# Crystals of 5 elements: effective electron mass, density and volume per atom

Here are 14 crystals of 5 elements with their effective electron mass, density and volume per atom. The values come from r2SCAN calculations run in GPAW.

| crystal | electron mass (mₑ) | density (g/cm³) | volume per atom (Å³) |
|---|---|---|---|
| BaSrZrSnO6 (F-43m) | 0.46 | 6.252 | 14.100 |
| KSrCO3F (P-6m2) | 0.61 | 3.057 | 15.962 |
| Mg2ZnCdSeS3 (Cm) | 0.22 | 3.582 | 23.271 |
| Li2HgSiTeSe3 (Cc) | 0.15 | 4.827 | 26.105 |
| Mg3ZnCd2Se3S3 (Cm) | 0.19 | 3.915 | 24.610 |
| SrAgCO3F (P-6m2) | 0.75 | 4.339 | 15.008 |
| Ga2AgAsSeS (C222_1) | 0.09 | 5.173 | 23.181 |
| BaSrHfGeO6 (F-43m) | 0.44 | 7.433 | 12.780 |
| MgCdSiGeO6 (R3) | 0.33 | 5.498 | 10.069 |
| Al2GaInSb2As2 (Fmm2) | 0.14 | 4.824 | 27.185 |
| ZnAlCdAgS4 (I-4) | 0.21 | 4.213 | 21.721 |
| Al2Ga2SbAs2P (Cm) | 0.12 | 4.330 | 23.774 |
| BaSrMgTeO6 (F-43m) | 0.38 | 6.059 | 12.958 |
| CsSnIBrCl (P4/mmm) | 0.09 | 4.002 | 40.983 |

As a rule, a larger volume per atom goes along with a smaller effective electron mass in this table, though it doesn't hold for every pair. One exception is KSrCO3F compared with MgCdSiGeO6: the volume per atom of KSrCO3F is larger (15.962 Å³ against 10.069 Å³), but its effective electron mass is larger, at 0.61 mₑ against 0.33 mₑ. The 5 crystals that contain strontium have a mean effective electron mass of 0.53 mₑ. The rest come to 0.17 mₑ.